Listed below are 11 films that contain cadmium, each with its work function, band gap and mean nearest-neighbour distance as calculated with r2SCAN in VASP.

| crystal | crystal structure | film | work function (eV) | band gap (eV) | mean nearest-neighbour distance (Å) |
|---|---|---|---|---|---|
| CaCdPb(10-10) | P-62m | 13.3 Å | 3.1 | 0.00 | 3.0765 |
| ScCd3(0001) | P6_3/mmc | 9.6 Å | 4.0 | 0.00 | 3.0225 |
| CaCdAu2(110) | Heusler | 4.9 Å | 3.3 | 0.00 | 2.9087 |
| CdAg(110) | CsCl type | 7.0 Å | 4.3 | 0.00 | 2.8976 |
| CdPt3(111) | Cu3Au type | 11.5 Å | 5.0 | 0.00 | 2.7990 |
| LiCdPtSn(110) | F-43m | 4.6 Å | 4.1 | 0.00 | 2.7676 |
| Cd2SeS(11-20) | R-3m | 5.9 Å | 5.0 | 0.00 | 2.7134 |
| ZnCdPt2(110) | P4/mmm | 4.1 Å | 4.7 | 0.00 | 2.6993 |
| CdIr4(10-11) | R-3m | 7.1 Å | 4.8 | 0.00 | 2.6402 |
| CdSn2As2(11-20) | R-3m | 4.0 Å | 4.5 | 0.00 | 2.6362 |
| MgZn2CdO4(010) | Amm2 | 12.0 Å | 5.4 | 0.00 | 1.9472 |

Of the crystals listed, CaCdPb(10-10) has the largest mean nearest-neighbour distance, 3.0765 Å, and MgZn2CdO4(010) the smallest, 1.9472 Å. Crystals with a larger work function mostly have a smaller mean nearest-neighbour distance. An exception appears with CdPt3(111) and CdSn2As2(11-20). Although CdPt3(111) has the larger work function (5.0 eV against 4.5 eV), its mean nearest-neighbour distance of 2.7990 Å is larger than the 2.6362 Å of CdSn2As2(11-20).